Crystals of space group P4/mmm: mean nearest-neighbour distance and density

Using VASP with PBEsol, we calculated the mean nearest-neighbour distance and density for 8 crystals of space group P4/mmm. The table shows what came out. The column with the mean atomic mass needs no calculation, since the formula fixes it.

```json
[
  {"crystal": "Mg2ZnCuO4", "mean nearest-neighbour distance (Å)": 2.1031, "density (g/cm³)": 5.3, "mean atomic mass (u)": 30.19},
  {"crystal": "CsKICl", "mean nearest-neighbour distance (Å)": 3.4279, "density (g/cm³)": 3.1, "mean atomic mass (u)": 83.59},
  {"crystal": "Fe3Pt", "mean nearest-neighbour distance (Å)": 2.4822, "density (g/cm³)": 12.2, "mean atomic mass (u)": 90.65},
  {"crystal": "Fe5Co2Ni2Pd", "mean nearest-neighbour distance (Å)": 2.4419, "density (g/cm³)": 9.0, "mean atomic mass (u)": 62.09},
  {"crystal": "Ti4Nb3Al9", "mean nearest-neighbour distance (Å)": 2.7965, "density (g/cm³)": 4.6, "mean atomic mass (u)": 44.56},
  {"crystal": "BaCaCr2O6", "mean nearest-neighbour distance (Å)": 2.0414, "density (g/cm³)": 5.7, "mean atomic mass (u)": 37.74},
  {"crystal": "V2MnFe", "mean nearest-neighbour distance (Å)": 2.4509, "density (g/cm³)": 7.8, "mean atomic mass (u)": 53.17},
  {"crystal": "KTi2BiO6", "mean nearest-neighbour distance (Å)": 2.0959, "density (g/cm³)": 6.2, "mean atomic mass (u)": 43.98}
]
```

- The mean nearest-neighbour distance spans from 2.0414 Å for BaCaCr2O6 to 3.4279 Å for CsKICl.
- Crystals with a larger mean nearest-neighbour distance mostly have a higher mean atomic mass as well.
- Not every pair fits. Ti4Nb3Al9 has a mean nearest-neighbour distance of 2.7965 Å and Fe5Co2Ni2Pd one of 2.4419 Å, so the mean nearest-neighbour distance of Ti4Nb3Al9 is larger, but the mean atomic mass of Ti4Nb3Al9 is lower: 44.56 u, compared with 62.09 u for Fe5Co2Ni2Pd.
- Compare Fe3Pt and Fe5Co2Ni2Pd. Their mean nearest-neighbour distances are close, at 2.4822 Å and 2.4419 Å, while the mean atomic mass is 90.65 u for Fe3Pt and 62.09 u for Fe5Co2Ni2Pd.